Using VASP 6.6.1 with PBEsol, the formation energy and density were calculated for 8 crystals that contain carbon. The table below shows what came out.

| crystal | structure | formation energy (eV/atom) | density (g/cm³) |
|---|---|---|---|
| Zr2MoC | P6_3/mmc | -0.2176 | 7.572 |
| Ta3WMoC5 | Imm2 | -0.3458 | 13.738 |
| HfNbW4C6 | P3m1 | -0.1587 | 13.990 |
| Sc2CO | R-3m | -1.9966 | 4.177 |
| ZrHf3NbC3N2 | Imm2 | -1.3445 | 11.087 |
| Ti3TaCN3 | P-6m2 | -1.3628 | 6.838 |
| ZrTa2C3 | Immm | -0.7837 | 11.800 |
| MnFeC2O6 | R-3 | -1.3523 | 3.959 |

As a rule, crystals with a higher formation energy also have a higher density, though the rule does not hold in every case. Zr2MoC does not follow this pattern. Its formation energy of -0.2176 eV/atom is higher than the -0.7837 eV/atom of ZrTa2C3, yet its density, 7.572 g/cm³, is lower than that of ZrTa2C3 (11.800 g/cm³). The crystal with the highest density is HfNbW4C6 (13.990 g/cm³), and the one with the lowest density is MnFeC2O6 (3.959 g/cm³).